Exercise: volume per atom, density and elastic constant C12 of crystals that contain nitrogen

Each row of the table is one of 8 crystals that contain nitrogen. The columns give volume per atom, density and elastic constant C12, calculated with PET-OMat-S and the program UPET.

```
crystal     structure  volume per atom (Å³)  density (g/cm³)  C12 (GPa)
Al3BN4          P-43m                  9.40              3.3        144
B2PN            P-3m1                  7.83              3.5        467
Al2InB2N5         R3m                  9.73              4.4        220
Sc3Al4GaN8       R-3m                  9.78              4.5        129
SrRuNO2        P4/mmm                 12.43              6.3        134
In4C3N          Pm-3m                 13.71              7.7         89
Ti3TlN          Pm-3m                 14.97              8.0        112
Hf5SiN8          R-3m                 12.52              9.8        138
```

A tendency appears when we sort by the volume per atom. As the volume per atom becomes larger, the density mostly becomes higher. An example against the trend is Al3BN4 compared with B2PN. With 9.40 Å³ against 7.83 Å³, Al3BN4 has the larger volume per atom. Its density, however, is lower: 3.3 g/cm³ against 3.5 g/cm³. Recall how density is computed. It is the mean atomic mass divided by the volume per atom. If the mass is in u and the volume in Å³, the factor 1.6605 gives g/cm³.